**Effective hole mass, minimum optical phonon frequency and mean nearest-neighbour distance for crystals of two elements**

Calculated effective hole mass, minimum optical phonon frequency and mean nearest-neighbour distance for 11 crystals of two elements are given in the table. The calculations used vdW-DF-C09 as implemented in SIESTA 5.4.2.

| crystal | hole mass (mₑ) | min. optical phonon at Γ (cm⁻¹) | mean nearest-neighbour distance (Å) |
|---|---|---|---|
| NaN3 (R-3m) | 2.048 | 128 | 1.5253 |
| GaN (wurtzite) | 0.417 | 141 | 1.9586 |
| ZnS (P6_3mc) | 0.403 | 69 | 2.3408 |
| AuCl (P4_2/ncm) | 0.802 | 25 | 2.3667 |
| NiCl2 (R-3m) | 1.202 | 175 | 2.3691 |
| WS2 (P6_3/mmc) | 0.616 | 31 | 2.4162 |
| AuBr (P4_2/ncm) | 0.718 | 17 | 2.5170 |
| WSe2 (P6_3/mmc) | 0.843 | 29 | 2.5560 |
| Mg3P2 (P-3m1) | 0.290 | 171 | 2.6015 |
| AuI (P4_2/ncm) | 0.505 | 18 | 2.7026 |
| Li2Te (antifluorite) | 0.485 | 258 | 2.8231 |

I see no clear relation between the effective hole mass and the minimum optical phonon frequency in this table. Along AuCl 25 cm⁻¹, AuBr 17 cm⁻¹, AuI 18 cm⁻¹, where a single element moves down its group, the minimum optical phonon frequency goes up at some steps and down at others.

Of the crystals listed, 3 contain gold. Their mean minimum optical phonon frequency is 20 cm⁻¹, while the others have a mean of 125 cm⁻¹. AuBr shows the lowest minimum optical phonon frequency (17 cm⁻¹), and Li2Te the highest (258 cm⁻¹).